# Sheets that contain zirconium: layer spacing, work function and energy above the bulk

The table below lists the layer spacing, work function and energy above the bulk of 9 sheets that contain zirconium, all of which were calculated with LDA in CP2K.

| crystal | form | layer spacing (Å) | work function (eV) | energy above the bulk (J/m²) |
|---|---|---|---|---|
| ZrSnS4 | 3 layers | 5.6116 | 6.458 | 0.27 |
| ZrMoS4 | 2 layers | 5.8649 | 6.371 | 0.39 |
| ZrSnSe4 | 2 layers | 6.0124 | 5.968 | 0.23 |
| ZrTiSe4 | 2 layers | 5.9420 | 5.515 | 0.28 |
| ZrTiPTe2 | 2 layers | 9.4865 | 5.287 | 0.29 |
| ZrTeSe | 3 layers | 6.3664 | 5.172 | 0.25 |
| ZrTiTe4 | 2 layers | 6.5382 | 5.144 | 0.32 |
| ZrTe2 | 3 layers | 6.6056 | 5.141 | 0.32 |
| ZrCl | 3 layers | 8.6352 | 4.096 | 0.20 |

In most cases, the crystals with a larger layer spacing are the ones whose work function is smaller, so the two properties tend to change in opposite directions. Not all crystals fit this pattern, as the case of ZrTiPTe2 and ZrTiTe4 shows: the layer spacing of ZrTiPTe2 is larger (9.4865 Å against 6.5382 Å), while its work function is larger (5.287 eV against 5.144 eV). The two ends of the range of work function are ZrSnS4, with the largest work function of 6.458 eV, and ZrCl, with the smallest work function of 4.096 eV.